Films with (110) faces: work function, mean nearest-neighbour distance and surface energy

For 9 films with (110) faces, the work function, mean nearest-neighbour distance and surface energy given here were calculated with PBE, using GPAW.

```
crystal       crystal structure    film  work function (eV)  mean nearest-neighbour distance (Å)  surface energy (J/m²)
InSe(110)             rock salt  10.5 Å               4.338                                2.855                   0.23
InTe(110)             rock salt  11.1 Å               4.401                                3.071                   0.31
CrAu4(110)                 I4/m  13.9 Å               4.905                                2.837                   0.99
GaIr(110)             CsCl type  10.8 Å               4.940                                2.588                   1.11
ZnNi2Cu(110)            Heusler   4.0 Å               4.715                                2.449                   1.55
Al2Ru(110)               I4/mmm  13.4 Å               4.390                                2.574                   1.72
ZrHfC2(110)              P4/mmm   4.7 Å               3.025                                2.216                   1.75
WSiGe(110)                 I4mm   7.0 Å               4.348                                2.554                   1.91
BeCo(110)             CsCl type  11.0 Å               4.939                                2.231                   2.71
```

Among these crystals, InTe(110) has the largest mean nearest-neighbour distance, at 3.071 Å, and ZrHfC2(110) the smallest, at 2.216 Å. Crystals with a higher surface energy mostly have a smaller mean nearest-neighbour distance. For InTe(110) (surface energy 0.31 J/m², mean nearest-neighbour distance 3.071 Å) and InSe(110) (surface energy 0.23 J/m², mean nearest-neighbour distance 2.855 Å), the tendency fails: the higher surface energy belongs to InTe(110), yet its mean nearest-neighbour distance is larger.